What you see in the table are the formation energy and volume per atom of 19 crystals of four elements, calculated with PBEsol using VASP. Unlike the other columns, the mean atomic mass is fixed by the formula alone.

| crystal | mean atomic mass (u) | formation energy (eV/atom) | volume per atom (Å³) |
|---|---|---|---|
| SiGeSn2Pb2 (P3m1) | 125.42 | 0.248 | 31.959 |
| Hg10TeSe8S (Cm) | 139.87 | -0.184 | 29.171 |
| CdCu2SiTe4 (Ama2) | 97.25 | -0.108 | 27.408 |
| Hg2BiSbAs2 (Pc) | 146.96 | 0.075 | 26.914 |
| Mg3Hg3Se4S2 (Cm) | 87.89 | -0.723 | 26.325 |
| MgHfCu2Se4 (P-3m1) | 80.72 | -0.541 | 23.033 |
| Ca6GeSnO2 (Fm-3m) | 46.38 | -1.672 | 21.144 |
| Ti2CoCuSn2 (P3m1) | 75.94 | -0.364 | 16.413 |
| GaAg2Si2B (P-6m2) | 58.74 | 0.566 | 16.049 |
| Zn4CdAu2Ir (R-3m) | 120.01 | -0.122 | 15.208 |
| BaCaPdO3 (C2/c) | 55.30 | -2.084 | 15.116 |
| FeCo8Se3S5 (I4mm) | 54.38 | -0.470 | 14.021 |
| La3Y3Ta2O14 (Pm) | 57.70 | -3.511 | 13.753 |
| Ti2NiPtSi2 (Pmn2_1) | 67.61 | -0.991 | 13.722 |
| AlCuIrRu (P4mm) | 95.95 | -0.175 | 12.999 |
| Co3Mo3SiGe2 (P-6) | 70.89 | -0.276 | 12.846 |
| La2AlGaO6 (P4/mbm) | 47.05 | -3.125 | 11.213 |
| ZrTaNb4N6 (Cm) | 60.65 | -1.391 | 10.854 |
| Ta2CrW3C6 (Cm) | 86.46 | -0.168 | 10.320 |

Of all the crystals here, GaAg2Si2B has the highest formation energy, at 0.566 eV/atom, and La3Y3Ta2O14 has the lowest, at -3.511 eV/atom. As a rough pattern, crystals with a higher mean atomic mass also tend to have a higher formation energy, though not every pair follows it. One pair that breaks the pattern is Hg10TeSe8S and GaAg2Si2B. The mean atomic mass of Hg10TeSe8S is 139.87 u and that of GaAg2Si2B is 58.74 u, yet the formation energy of Hg10TeSe8S, -0.184 eV/atom, is lower than the 0.566 eV/atom of GaAg2Si2B.